## The gap between filled and empty levels and maximum atomic spin moment of point defects in crystals that contain oxygen

This table gathers gap between filled and empty levels and maximum atomic spin moment for 10 point defects in crystals that contain oxygen. All of them came from r2SCAN calculations run in VASP. The calculations started from structures that had already been relaxed with PBEsol.

\begin{tabular}{lrrrr}
\hline
crystal & crystal structure & defect & gap between filled and empty levels (eV) & max. spin moment of an atom (μB) \\
\hline
Sc2ZnSnO6 & R3 & 8.33\% N & 1.342 & 0.5 \\
ScBO3 & R-3c & 25\% Sn & 0.240 & 0.4 \\
YVO4 & I4\_1/amd & Ti-doped, cell of 36 atoms & 0.126 & 0.2 \\
CeO2 & fluorite & Cu interstitial, cell of 25 atoms & 0.028 & 0.2 \\
Y2O3 & P-3m1 & H interstitial, cell of 31 atoms & 0.000 & 0.2 \\
Si2GeO6 & C2 & In-doped, cell of 36 atoms & 0.000 & 0.1 \\
Mg2TiO4 & Imma & Mg vacancy (4-fold site), cell of 27 atoms & 0.000 & 0.5 \\
SrTiO3 & cubic perovskite & Sr vacancy, cell of 34 atoms & 0.000 & 0.1 \\
TiO2 & P4\_2/mnm & Ti vacancy, cell of 23 atoms & 0.000 & 0.7 \\
MnO & R-3m & Ag-doped, −3.6\% biaxial strain in the (0001) plane, cell of 28 atoms & 0.000 & 4.4 \\
\hline
\end{tabular}

Knowing the gap between filled and empty levels of a crystal here said little about its maximum atomic spin moment.